### Comparison of mean nearest-neighbour distance and density across crystals that contain niobium

The table below lists the mean nearest-neighbour distance and density of 12 crystals that contain niobium, as calculated with rSCAN in GPAW 26.7.0.

```
crystal	structure	mean nearest-neighbour distance (Å)	density (g/cm³)
NbAg	CsCl type	2.85	9.363
NbMo	CsCl type	2.78	9.442
NbMnRu2	Heusler	2.68	9.856
NbAlRu2	Heusler	2.66	9.187
KNbSe3	R3m	2.63	4.434
NbAs	WC type	2.62	7.955
Nb6AlGa	Pm-3	2.62	7.896
NbAs	I4_1md	2.62	7.963
Nb3Ga2	P4/mbm	2.57	8.318
Nb2AsP	Imm2	2.56	7.261
NbC	WC type	2.27	7.580
KNbO3	Amm2	2.05	4.615
```

A tendency can be seen in the table: where the mean nearest-neighbour distance is larger, the density is usually higher too. An exception to this is found in KNbSe3 and Nb3Ga2. The mean nearest-neighbour distance of KNbSe3 is larger (2.63 Å against 2.57 Å), yet its density is lower, at 4.434 g/cm³ compared with 8.318 g/cm³. At one end of the range lies NbMnRu2, whose density of 9.856 g/cm³ is the highest in the table. At the other end lies KNbSe3, with 4.434 g/cm³. A similar mean nearest-neighbour distance does not guarantee a similar density. For KNbSe3 and NbAs (I4_1md), the mean nearest-neighbour distance is 2.63 Å and 2.62 Å, but the density is 4.434 g/cm³ and 7.963 g/cm³.